# Films that contain silicon: work function and density of states near the Fermi level

This table gives calculated values of the work function and density of states near the Fermi level for 6 films that contain silicon. The calculations were carried out with HSE06 in the unnamed code. All structures had first been relaxed using r2SCAN, and these calculations start from the relaxed geometries.

```json
[
  {"crystal": "NiSi2(311)", "crystal structure": "fluorite", "film": "14.6 Å", "work function (eV)": 5.00, "DOS within 0.2 eV of the Fermi level (states/eV per atom)": 0.154},
  {"crystal": "PtSi(110)", "crystal structure": "Pnma", "film": "6.1 Å", "work function (eV)": 4.96, "DOS within 0.2 eV of the Fermi level (states/eV per atom)": 0.297},
  {"crystal": "ThOsSi3(100)", "crystal structure": "I4mm", "film": "10.5 Å", "work function (eV)": 4.18, "DOS within 0.2 eV of the Fermi level (states/eV per atom)": 0.289},
  {"crystal": "ThAu2Si2(100)", "crystal structure": "I4/mmm", "film": "4.3 Å", "work function (eV)": 4.12, "DOS within 0.2 eV of the Fermi level (states/eV per atom)": 0.302},
  {"crystal": "TiSi(110)", "crystal structure": "Pnma", "film": "6.3 Å", "work function (eV)": 3.95, "DOS within 0.2 eV of the Fermi level (states/eV per atom)": 0.432},
  {"crystal": "BaPtSi3(100)", "crystal structure": "I4mm", "film": "6.6 Å", "work function (eV)": 3.68, "DOS within 0.2 eV of the Fermi level (states/eV per atom)": 0.435}
]
```

Of all the entries, NiSi2(311) shows the lowest density of states near the Fermi level and BaPtSi3(100) the highest, with values of 0.154 states/eV per atom and 0.435 states/eV per atom respectively. The density of states near the Fermi level and the work function tend to move in opposite directions: most crystals with a higher density of states near the Fermi level have a smaller work function. Not every pair follows this rule. With 0.297 states/eV per atom against 0.289 states/eV per atom, PtSi(110) has a higher density of states near the Fermi level than ThOsSi3(100), but its work function is larger: 4.96 eV compared with 4.18 eV.